Computed band gaps for a set of crystals with the rutile structure

Calculated values of the band gaps are presented for 7 crystals with the rutile structure. The calculations were carried out with the unnamed plane-wave code at the r2SCAN level. The crystal structures had previously been relaxed with PBE. Unlike the other columns, the mean atomic mass is determined by the formula and not by calculation.

| crystal | band gap (eV) | mean atomic mass (u) |
|---|---|---|
| CeO2 | 2.249 | 57.4 |
| MnF2 | 3.036 | 31.0 |
| HfO2 | 4.444 | 70.2 |
| NbO2 | 0.000 | 41.6 |
| NiF2 | 3.002 | 32.2 |
| MoO2 | 0.000 | 42.6 |
| GeO2 | 1.902 | 34.9 |

The band gap and the mean atomic mass do not appear to be related in any systematic way here.